Listed are 14 crystals that contain aluminium with their minimum optical phonon frequency and longitudinal speed of sound, as calculated in UPET 0.3.1 with PET-MAD-S 1.6+D3(BJ).

<table>
<tr><th>crystal</th><th>min. optical phonon at Γ (cm⁻¹)</th><th>longitudinal speed of sound (km/s)</th></tr>
<tr><td>Al2GaBN4 (I-42m)</td><td>272.20</td><td>10.0</td></tr>
<tr><td>Al5GaN6 (P31m)</td><td>212.61</td><td>9.8</td></tr>
<tr><td>VAlC2 (R3m)</td><td>197.77</td><td>8.5</td></tr>
<tr><td>Al4N3F3 (C2)</td><td>158.46</td><td>8.7</td></tr>
<tr><td>Al4RuOs (C2/m)</td><td>129.67</td><td>6.5</td></tr>
<tr><td>Al2PN (P3m1)</td><td>91.02</td><td>8.7</td></tr>
<tr><td>Al4As3P (Pmm2)</td><td>88.80</td><td>6.1</td></tr>
<tr><td>Al5Sb4As (I-4)</td><td>80.89</td><td>4.8</td></tr>
<tr><td>Al5As3P2 (Imm2)</td><td>79.94</td><td>6.4</td></tr>
<tr><td>Al4GaAs5 (Cm)</td><td>77.31</td><td>5.5</td></tr>
<tr><td>AlGa2As3 (Cmc2_1)</td><td>65.50</td><td>5.1</td></tr>
<tr><td>Al4SbAs2P (Cm)</td><td>64.25</td><td>5.7</td></tr>
<tr><td>Al3GaSbAs3 (R3m)</td><td>45.97</td><td>5.1</td></tr>
<tr><td>AlCd2AgSe4 (I-42m)</td><td>32.96</td><td>3.8</td></tr>
</table>

Where the longitudinal speed of sound was higher, the minimum optical phonon frequency was mostly higher too. Al4SbAs2P and Al5Sb4As did not fit the tendency. Al4SbAs2P had the higher longitudinal speed of sound, 5.7 km/s against 4.8 km/s, and still the lower minimum optical phonon frequency, 64.25 cm⁻¹ against 80.89 cm⁻¹. Crystals that contain nitrogen, 4 in all, averaged 9.3 km/s in longitudinal speed of sound, against 5.8 km/s for the remaining ones.